Calculations with SevenNet-l3i5+D3(BJ) in SevenNet gave maximum zone-centre phonon frequency without LO shift and lattice parameter a for 8 crystals of space group I4mm that contain oxygen. The results are listed below.

| crystal | max. phonon at Γ, no LO shift (cm⁻¹) | a (Å) |
|---|---|---|
| LaScZnO4 | 695.71 | 3.8299 |
| ZnSnO2 | 464.51 | 3.8514 |
| Sr3HfTiO7 | 688.33 | 4.0306 |
| LaScCdO4 | 656.88 | 4.1734 |
| CaLaScO4 | 699.28 | 4.2167 |
| Sr2Ca2BiSbO | 288.26 | 4.7703 |
| TaSbO5 | 997.66 | 5.3427 |
| ZnSn3O4 | 530.20 | 5.4798 |

Sorting by maximum zone-centre phonon frequency without LO shift gives no clear order in the lattice parameter a. 3 crystals contain lanthanum. Their mean lattice parameter a is 4.0733 Å. For the others it is 4.6950 Å.